**The density and formation energy of crystals that contain silicon from calculations**

The table lists the density and formation energy of 18 crystals that contain silicon. We calculate all values with PBE in VASP 6.6.1.

```
crystal       structure  density (g/cm³)  formation energy (eV/atom)
SiSn          CsCl type             5.73                        0.47
Si5Ge            Cmc2_1             2.63                        0.10
Si4Ge3Sn          P-43m             3.99                        0.08
SiTe2             I-42d             4.43                       -0.05
Ta8Si7C           Fm-3m            10.42                       -0.08
Co4SiGe7             C2             7.44                       -0.18
BaLi2Si            Pmmn             3.00                       -0.28
SiGeSnSe6            Cc             4.27                       -0.29
Ni4PtSi10          Immm             5.60                       -0.35
Ti2TaVSi4          Pmm2             6.15                       -0.39
ZrTiNb2Si4         Pmmm             5.62                       -0.44
Ti3SiGe2       P6_3/mmc             5.06                       -0.45
Co3Ni2Si10         Immm             4.92                       -0.45
TiIrSi2          Pmc2_1             8.57                       -0.53
LaNbSi2          Pmn2_1             6.02                       -0.57
Pt8Si7Ge             Cm            12.20                       -0.64
Mg2Zn2SiGeO8         Cm             4.31                       -2.10
Si3GeO8            P321             2.37                       -2.49
```

In this table, the formation energy and the density show no clear relation. The highest density we find is that of Pt8Si7Ge, 12.20 g/cm³, and the lowest density is that of Si3GeO8, 2.37 g/cm³.